Here are 8 crystals that contain silver with their Fermi velocities. The values come from PBE calculations run in FLEUR. These runs start from structures that PBEsol had already relaxed. The mean atomic mass column isn't a calculated result. It follows directly from the formula.

| crystal | structure | mean atomic mass (u) | mean Fermi velocity (×10⁵ m/s) |
|---|---|---|---|
| AgAu | P4/mmm | 152 | 12.064 |
| LiAg2Bi | Heusler | 108 | 7.795 |
| Mg2AgAu | Heusler | 88 | 12.788 |
| InCu2Ag | P3m1 | 87 | 9.281 |
| NiAg | R-3m | 83 | 3.226 |
| GaCu2Ag | F-43m | 76 | 12.054 |
| Co3Ag | P-6m2 | 71 | 2.874 |
| AgF | rock salt | 63 | 2.112 |

As a rule, though with exceptions, the mean atomic mass is higher where the Fermi velocity is higher. GaCu2Ag and LiAg2Bi go against this. GaCu2Ag has the higher Fermi velocity of the two (12.054 ×10⁵ m/s against 7.795 ×10⁵ m/s), yet its mean atomic mass is lower: 76 u against 108 u. The highest Fermi velocity belongs to Mg2AgAu (12.788 ×10⁵ m/s), the lowest to AgF (2.112 ×10⁵ m/s).